# Substitution energy and maximum gap near the Fermi level of point defects in crystals that contain strontium from calculation

The substitution energy and maximum gap near the Fermi level shown in the table for 10 point defects in crystals that contain strontium are not measured but computed, using r2SCAN as implemented in the unnamed code.

| crystal | crystal structure | defect | substitution energy (eV) | max. gap near the Fermi level (eV) |
|---|---|---|---|---|
| SrSnO3 | Imma | V-doped, cell of 30 atoms | −2.24 | 1.5 |
| SrTiO3 | I4/mcm | W-doped, cell of 40 atoms | 9.05 | 1.9 |
| SrN6 | Fddd | S-doped, cell of 42 atoms | 1.14 | 1.5 |
| SrBi2O6 | P-31m | Ge-doped, cell of 27 atoms | −0.75 | 1.5 |
| Sr2TiO4 | I4/mmm | Se-doped, cell of 35 atoms | 6.29 | 1.9 |
| SrHBr | P4/nmm | S-doped, cell of 48 atoms | 2.49 | 3.3 |
| SrSiO3 | cubic perovskite | Ge-doped, cell of 40 atoms | 2.83 | 3.1 |
| Sr3SiO | Pnma | As-doped, cell of 40 atoms | −1.40 | 0.5 |
| Sr2NbAlO6 | Fm-3m | Ga-doped, cell of 40 atoms | 3.28 | 3.6 |
| Sr2TaAlO6 | Fm-3m | Ga-doped, cell of 40 atoms | 3.31 | 4.2 |

If we order the crystals by maximum gap near the Fermi level, we see that those with a larger maximum gap near the Fermi level mostly also have a higher substitution energy, though not in every case. Compare Ga-doped Sr2NbAlO6 with W-doped SrTiO3: Ga-doped Sr2NbAlO6 has the larger maximum gap near the Fermi level, 3.6 eV against 1.9 eV, while its substitution energy of 3.28 eV is lower than the 9.05 eV of W-doped SrTiO3. Ga-doped Sr2TaAlO6 stands out with a maximum gap near the Fermi level of 4.2 eV, the largest in the table, while the maximum gap near the Fermi level of As-doped Sr3SiO, at 0.5 eV, is the smallest. All defects are taken to be neutral, and the energies are given for atoms exchanged with the pure elements.